Listed here are 15 point defects in crystals that contain iridium with their change in volume per atom and distance to the site's neighbours, calculated at the SevenNet-l3i5 level using SevenNet.

```
crystal,crystal structure,defect,change in volume (%),mean distance to neighbours (Å)
La2Mn3Ir3Ge4,P2/m,25% In,4.0,2.68
IrSn2,fluorite,6.25% Sb,0.3,2.74
SrCaIr3O8,R3m,"Cl-doped, cell of 26 atoms",3.4,2.36
Al3Ir,P6_3/mmc,12.5% Pt,0.6,2.72
IrRu,R-3m,"Fe-doped, cell of 32 atoms",-0.4,2.69
Ti3IrSi4,Pm,6.25% Ga,0.6,2.68
AuIrMo6,Pm-3,"Li-doped, cell of 32 atoms",-0.8,2.79
IrRuO4,Cmmm,"N-doped, −1.5% biaxial strain in the (100) plane, cell of 24 atoms",-0.2,1.95
Co3IrSi3Ge,R3,"Au-doped, cell of 32 atoms",2.2,2.72
IrMo3,Pm-3n,"Ru-doped, cell of 32 atoms",0.3,2.83
VIr3,Cu3Au type,"Co-doped, cell of 32 atoms",-0.7,2.68
IrSb3,Im-3,"Ru-doped, cell of 32 atoms",-0.1,2.62
Ir,fcc,1.85% Ag,0.2,2.77
Ir5Sn7,I4mm,4.76% Sb,0.1,3.02
AlIr,CsCl type,"Au-doped, cell of 32 atoms",1.2,2.67
```

Of the crystals in the table, La2Mn3Ir3Ge4 with 25% In has the largest change in volume per atom (4.0 %) and Li-doped AuIrMo6 the smallest (−0.8 %). The change in volume per atom does not follow the distance to the site's neighbours in any evident way here. The distance to the site's neighbours does not separate Fe-doped IrRu and Au-doped Co3IrSi3Ge (2.69 Å against 2.72 Å), but the change in volume per atom does, at −0.4 % and 2.2 %.